# Crystals that contain gallium: mean nearest-neighbour distance, maximum zone-centre phonon frequency without LO shift and band gap

This table contains 16 crystals that contain gallium. Their mean nearest-neighbour distance, maximum zone-centre phonon frequency without LO shift and band gap were computed with PBEsol+D3 in GPAW. No calculation is involved in the mean atomic mass, which is given by the formula of each crystal.

\begin{tabular}{lrrrrr}
\hline
crystal & structure & mean nearest-neighbour distance (Å) & mean atomic mass (u) & max. phonon at Γ, no LO shift (cm⁻¹) & band gap (eV) \\
\hline
GaAs & rock salt & 2.64 & 72.32 & 140.3 & 0.0 \\
GaP & rock salt & 2.54 & 50.35 & 185.5 & 0.0 \\
GaAs & zinc blende & 2.45 & 72.32 & 272.7 & 0.5 \\
GaAs & wurtzite & 2.45 & 72.32 & 272.9 & 0.5 \\
GaInSe2 & R3m & 2.54 & 85.62 & 274.8 & 0.3 \\
Ga2TeSe & R3m & 2.49 & 86.50 & 300.2 & 0.2 \\
GaInAsP & P3m1 & 2.46 & 72.61 & 329.6 & 0.0 \\
GaAlSb2 & P-4m2 & 2.64 & 85.06 & 330.5 & 0.5 \\
GaInS2 & R3m & 2.42 & 62.17 & 336.3 & 0.9 \\
GaIn2P3 & I-4m2 & 2.45 & 65.38 & 354.6 & 0.9 \\
Ga2SeS & P-6m2 & 2.39 & 62.62 & 356.3 & 1.0 \\
GaAlAs2 & P-4m2 & 2.45 & 61.64 & 372.8 & 1.1 \\
GaAlP2 & P-4m2 & 2.36 & 39.66 & 442.1 & 1.5 \\
LiGaS2 & R3m & 2.38 & 35.20 & 475.6 & 1.1 \\
GaBP2 & R3m & 2.07 & 35.62 & 729.2 & 0.2 \\
GaB2PN2 & I-4m2 & 1.77 & 25.06 & 933.1 & 0.7 \\
\hline
\end{tabular}

The maximum zone-centre phonon frequency without LO shift ranges from 140.3 cm⁻¹ for GaAs (rock salt) to 933.1 cm⁻¹ for GaB2PN2. A larger mean nearest-neighbour distance is in general accompanied by a lower maximum zone-centre phonon frequency without LO shift. An exception is formed by GaAlSb2 and GaAs (zinc blende): GaAlSb2 has the larger mean nearest-neighbour distance (2.64 Å against 2.45 Å), yet its maximum zone-centre phonon frequency without LO shift is higher (330.5 cm⁻¹ against 272.7 cm⁻¹). The maximum zone-centre phonon frequency without LO shift decreases at every step of the series GaAlP2 442.1 cm⁻¹, GaAlAs2 372.8 cm⁻¹, GaAlSb2 330.5 cm⁻¹, in which a single element moves down its group. The mean maximum zone-centre phonon frequency without LO shift is 495.7 cm⁻¹ among the 6 crystals that contain phosphorus and 313.2 cm⁻¹ among the others.